For 16 crystals of four elements, the formation energy and volume per atom were calculated with rev-vdW-DF2 using VASP 6.6.1, and the results are collected in the following table.

```
crystal	formation energy (eV/atom)	volume per atom (Å³)
ZrSi4Ge3C2 (R3m)	0.2142	16.4
AlGe2SbS5 (P3m1)	-0.5508	20.5
HgWSeO6 (P-42_1m)	-1.3069	13.8
Ti4Te4SeS3 (P3m1)	-1.0629	23.7
Al2Ge2Se2S3 (P3m1)	-0.6667	20.2
ZrSn2SeS5 (P3m1)	-0.8761	23.3
Al2In2SbN3 (P3m1)	-0.5448	16.7
Ti2NbVSi8 (C222)	-0.5209	13.9
GeSnPbC (R3m)	0.8071	24.2
Mn2P2Se3S3 (R3)	-0.3402	21.4
TaPt2SnS8 (P2/m)	-0.5798	20.2
KInH2O2 (Amm2)	-1.0893	15.2
ZnGaAgPt (F-43m)	-0.1319	15.6
VPt3Se7S (P3m1)	-0.4559	20.5
W3MoTe4Se4 (Cm)	-0.3293	23.3
HfSn2Se3S3 (P3m1)	-0.7572	24.1
```

No clear connection between the formation energy and the volume per atom can be seen among these crystals. Averaged over the 4 crystals that contain germanium, the formation energy is -0.0490 eV/atom. For the remaining crystals the mean is -0.6663 eV/atom.